The table collects the calculated band gap, density and volume per atom of 12 crystals with the zinc-blende structure, obtained with optB88-vdW as implemented in SIESTA. No calculation is required for the mean atomic mass, which is determined by the formula.

```
crystal  band gap (eV)  density (g/cm³)  volume per atom (Å³)  mean atomic mass (u)
ZnS                2.1            3.960                  20.4                    49
ZnO                0.9            5.548                  12.2                    41
BeS                3.2            2.360                  14.5                    21
SnC                0.5            6.381                  17.0                    65
BeSe               3.2            4.210                  17.4                    44
BN                 4.7            3.413                   6.0                    12
SiSn               0.2            4.267                  28.6                    73
PbO                0.5            8.053                  23.0                   112
AlP                1.7            2.267                  21.2                    29
GaAs               0.0            4.988                  24.1                    72
ZnSe               1.1            4.969                  24.1                    72
CdS                1.1            4.603                  26.1                    72
```

Crystals with a higher mean atomic mass tend to have a larger volume per atom as well. One deviation is seen for SnC compared with AlP: the mean atomic mass is higher for SnC (65 u) than for AlP (29 u), whereas the volume per atom of SnC (17.0 Å³) is smaller than that of AlP (21.2 Å³). A further exception is given by PbO and CdS: PbO has the higher mean atomic mass (112 u against 72 u), yet its volume per atom of 23.0 Å³ is smaller than that of CdS (26.1 Å³). The largest volume per atom in the table is found for SiSn (28.6 Å³), and the smallest volume per atom for BN (6.0 Å³). In the sequence ZnO 12.2 Å³, ZnS 20.4 Å³, ZnSe 24.1 Å³, only one element changes, moving down its group, and the volume per atom increases throughout.